Shear modulus, density, maximum zone-centre phonon frequency without LO shift and longitudinal speed of sound calculated for crystals that contain nickel

In this example, 12 crystals that contain nickel are compared. Their shear modulus, density, maximum zone-centre phonon frequency without LO shift and longitudinal speed of sound were calculated with EAM, using LAMMPS.

| crystal | shear modulus (GPa) | density (g/cm³) | max. phonon at Γ, no LO shift (cm⁻¹) | longitudinal speed of sound (km/s) |
|---|---|---|---|---|
| FeNi7 (Fm-3m) | 78.1 | 8.8 | 319 | 5.58 |
| Fe3CoNiPd (Cm) | 43.1 | 8.9 | 268 | 4.77 |
| FeNi2Au (Pmma) | 36.2 | 12.2 | 253 | 3.83 |
| Ni2PdPt (Pmm2) | 37.3 | 13.7 | 257 | 4.14 |
| Co5Ni2Pt3 (P3m1) | 58.2 | 13.3 | 311 | 4.48 |
| Fe2NiPd (Pmm2) | 42.0 | 9.2 | 253 | 4.67 |
| Fe5Ni4AgPt2 (Pmm2) | 28.9 | 11.5 | 280 | 3.91 |
| Fe4Ni3 (R-3m) | 46.3 | 8.4 | 288 | 4.88 |
| Co2NiPt (C2/m) | 57.2 | 13.2 | 289 | 4.53 |
| FeNi6Pd (P4/mmm) | 66.2 | 9.3 | 300 | 5.17 |
| Fe9NiPdPt (Amm2) | 37.5 | 9.9 | 267 | 4.34 |
| Fe2Co5Ni (P4/mmm) | 53.7 | 8.6 | 312 | 5.21 |

- As a rule, crystals with a higher shear modulus are seen to have a higher maximum zone-centre phonon frequency without LO shift as well, although there are exceptions.
- The trend does not hold everywhere. Compared with Fe5Ni4AgPt2, Fe2NiPd has a higher shear modulus (42.0 GPa against 28.9 GPa), but its maximum zone-centre phonon frequency without LO shift is lower (253 cm⁻¹ against 280 cm⁻¹).
- Another exception is seen when FeNi6Pd is compared with Fe2Co5Ni. Although the shear modulus of FeNi6Pd is higher (66.2 GPa versus 53.7 GPa), the maximum zone-centre phonon frequency without LO shift of FeNi6Pd is lower, with 300 cm⁻¹ against 312 cm⁻¹.
- For the 5 crystals that contain palladium, the maximum zone-centre phonon frequency without LO shift averages 269 cm⁻¹. The remaining crystals average 293 cm⁻¹.